Lattice parameter a, Debye temperature and elastic constant C44 of crystals with the rock-salt structure

For this table I ran GPAW 26.7.0 with WC on 10 crystals with the rock-salt structure and took their lattice parameter a, Debye temperature and elastic constant C44 from the output.

```
crystal,a (Å),elastic Debye temperature (K),C44 (GPa)
InN,4.6471,499.26,124.4
BaS,6.3509,256.02,18.4
PbSe,6.0954,204.89,16.7
BaO,5.5170,309.58,35.6
ScN,4.4668,910.03,172.3
BaSe,6.5675,215.14,15.5
CeS,5.6191,331.87,25.4
TaGe,5.2119,298.94,27.8
ZnO,4.2666,499.86,85.4
GaN,4.2470,755.16,212.9
```

Where the lattice parameter a is larger, the elastic constant C44 is mostly lower. One case that goes against this is InN and ZnO: InN has the larger lattice parameter a of the two (4.6471 Å against 4.2666 Å), yet its elastic constant C44 of 124.4 GPa is higher than the 85.4 GPa of ZnO.

I find almost equal lattice parameters a for ZnO and GaN, 4.2666 Å and 4.2470 Å, yet the elastic constant C44 is 85.4 GPa for one and 212.9 GPa for the other. Of all the crystals here, GaN has the highest elastic constant C44, 212.9 GPa, and BaSe the lowest elastic constant C44, 15.5 GPa.